### Table of maximum shift of a host atom, defect formation energy and density of states near the Fermi level for point defects in crystals that contain mercury

This table collects calculated values of maximum shift of a host atom, defect formation energy and density of states near the Fermi level for 13 point defects in crystals that contain mercury. The calculations used PBE as implemented in VASP 6.6.1.

```
crystal  crystal structure                                             defect  max. shift of a host atom (Å)  defect formation energy (eV)  DOS within 0.4 eV of the Fermi level (states/eV per atom)
Ti3Hg                Pm-3n                       Hg vacancy, cell of 31 atoms                           0.02                         2.913                                                      1.259
Zr4CuHg             P4/mmm                Zr-on-Hg antisite, cell of 24 atoms                           0.05                         0.725                                                      0.937
NaLiHg               P-6m2                       Hg vacancy, cell of 35 atoms                           0.03                         0.802                                                      0.464
MgHg2N2              P-3m1                        N vacancy, cell of 34 atoms                           0.23                        −3.176                                                      0.427
MgHg2               I4/mmm                   H interstitial, cell of 28 atoms                           0.32                         0.805                                                      0.325
Mg5Hg3            P6_3/mcm  Hg-on-Mg antisite (5-fold site), cell of 32 atoms                           0.17                         0.891                                                      0.321
LiHg3             P6_3/mmc                       Hg vacancy, cell of 23 atoms                           0.34                         0.100                                                      0.320
LiHg             CsCl type                   H interstitial, cell of 33 atoms                           0.31                         0.599                                                      0.311
HgPd                P4/mmm                Pd-on-Hg antisite, cell of 32 atoms                           0.12                        −0.432                                                      0.308
TaHgO3    cubic perovskite                        O vacancy, cell of 39 atoms                           0.46                         3.499                                                      0.246
Hg                  P6/mmm                  Hg interstitial, cell of 28 atoms                           0.61                         0.314                                                      0.202
Hg2PBr                 R3m         Hg vacancy (3-fold site), cell of 27 atoms                           0.86                         1.456                                                      0.196
Hg2AsI                 R3m                        I vacancy, cell of 27 atoms                           0.48                         1.855                                                      0.192
```

As a rule, a higher density of states near the Fermi level goes with a smaller maximum shift of a host atom, though the rule need not hold for every pair. The H interstitial in MgHg2 and the Pd-on-Hg antisite in HgPd form an exception. The density of states near the Fermi level of the H interstitial in MgHg2 (0.325 states/eV per atom) is higher than that of the Pd-on-Hg antisite in HgPd (0.308 states/eV per atom). Even so, the maximum shift of a host atom of the H interstitial in MgHg2 (0.32 Å) is larger than that of the Pd-on-Hg antisite in HgPd (0.12 Å). Of all crystals in the table, the Hg vacancy in Hg2PBr has the largest maximum shift of a host atom, at 0.86 Å. The smallest maximum shift of a host atom belongs to the Hg vacancy in Ti3Hg, at 0.02 Å. The defects are neutral. Their energies refer to atoms exchanged with the pure elements.